# Table of calculated surface energy, mean nearest-neighbour distance, band gap and electron affinity: films that contain hafnium

For 9 films that contain hafnium, the surface energy, mean nearest-neighbour distance, band gap and electron affinity were calculated with PBE, using GPAW 26.7.0. The results are given in the table below.

```
crystal         crystal structure    film  surface energy (J/m²)  mean nearest-neighbour distance (Å)  band gap (eV)  electron affinity (eV)
HfSiO4(110)                 F-43m   5.9 Å                  0.502                                1.702            4.5                     3.2
ZrHfSe4(010)               P2_1/m   5.9 Å                  0.808                                2.604            0.6                     4.4
ZrHfO4(010)                  Cmmm  13.8 Å                  0.869                                2.028            3.5                     3.9
ZrHf2TiO8(010)               Cmm2  10.2 Å                  0.933                                1.995            1.5                     5.3
Sr2HfO4(010)                 Pbam  10.3 Å                  1.090                                2.191            2.9                     1.5
HfPtGe2(100)               Pmn2_1   3.9 Å                  1.131                                2.557            0.0                     4.1
Sr2ZrHfO6(001)             P2_1/c   8.8 Å                  1.172                                2.122            3.6                     2.2
HfSnO4(001)                  P2/c   7.9 Å                  1.198                                2.065            2.1                     3.8
HfNF(001)                     P-1  10.6 Å                  1.298                                2.055            2.3                     3.0
```

In most cases, a larger band gap goes together with a smaller electron affinity. One exception: HfSiO4(110) has a larger band gap than Sr2HfO4(010) (4.5 eV against 2.9 eV), while the electron affinity of HfSiO4(110) is larger (3.2 eV against 1.5 eV). The largest electron affinity in the table belongs to ZrHf2TiO8(010) (5.3 eV), and the smallest belongs to Sr2HfO4(010) (1.5 eV).